## Table of transverse speed of sound, longitudinal speed of sound, maximum zone-centre phonon frequency without LO shift and elastic constant C11 for crystals that contain scandium

This table lists the transverse speed of sound, longitudinal speed of sound, maximum zone-centre phonon frequency without LO shift and elastic constant C11 of 9 crystals that contain scandium, which I calculated with LDA in GPAW 26.7.0.

<table>
<tr><th>crystal</th><th>transverse speed of sound (km/s)</th><th>longitudinal speed of sound (km/s)</th><th>max. phonon at Γ, no LO shift (cm⁻¹)</th><th>C11 (GPa)</th></tr>
<tr><td>ScB2C2 (P4/mbm)</td><td>6.0</td><td>10.357</td><td>1445.0</td><td>610.32</td></tr>
<tr><td>KScTi2O6 (Fm-3m)</td><td>5.1</td><td>9.227</td><td>922.7</td><td>405.22</td></tr>
<tr><td>ScB2 (P6/mmm)</td><td>7.4</td><td>11.339</td><td>801.0</td><td>536.85</td></tr>
<tr><td>ScAlO3 (R32)</td><td>5.3</td><td>9.611</td><td>688.9</td><td>400.97</td></tr>
<tr><td>YScAlN3 (P3m1)</td><td>5.1</td><td>8.752</td><td>674.6</td><td>395.77</td></tr>
<tr><td>KScO2 (R-3m)</td><td>4.5</td><td>7.656</td><td>539.1</td><td>251.82</td></tr>
<tr><td>ScRhS (half-Heusler)</td><td>2.5</td><td>5.651</td><td>263.2</td><td>179.08</td></tr>
<tr><td>ScPd3 (Cu3Au type)</td><td>2.7</td><td>5.332</td><td>223.1</td><td>252.27</td></tr>
<tr><td>ScAg (CsCl type)</td><td>2.3</td><td>4.678</td><td>172.5</td><td>129.63</td></tr>
</table>

As a rule, the elastic constant C11 is higher where the maximum zone-centre phonon frequency without LO shift is higher, though not in every case. Against this tendency, the elastic constant C11 of KScTi2O6 (405.22 GPa) is lower than that of ScB2 (536.85 GPa), although KScTi2O6 has a higher maximum zone-centre phonon frequency without LO shift (922.7 cm⁻¹ against 801.0 cm⁻¹). In this table ScB2C2 reaches the highest maximum zone-centre phonon frequency without LO shift, 1445.0 cm⁻¹, while ScAg has the lowest maximum zone-centre phonon frequency without LO shift, 172.5 cm⁻¹.